### Computed mean nearest-neighbour distance and minimum direct gap of selected crystals of space group R-3m

The mean nearest-neighbour distance and minimum direct gap of 9 crystals of space group R-3m were calculated with optB86b-vdW, using VASP, and are collected in the table.

```
crystal	mean nearest-neighbour distance (Å)	minimum direct gap (eV)
AlIn3N4	2.2445	0.772
InAgO2	2.1091	0.991
Sc3AlN4	2.1849	1.491
GeC	1.7936	1.500
B	1.7242	1.804
ZrGeO4	2.1271	2.085
BaSrTe2	3.3823	2.122
GaAlN2	2.0613	2.742
ScGaN2	2.1737	2.781
```

The table reveals no consistent connection between minimum direct gap and mean nearest-neighbour distance. The mean nearest-neighbour distance of BaSrTe2, 3.3823 Å, is the largest mean nearest-neighbour distance in the set. At the other end lies B, with 1.7242 Å.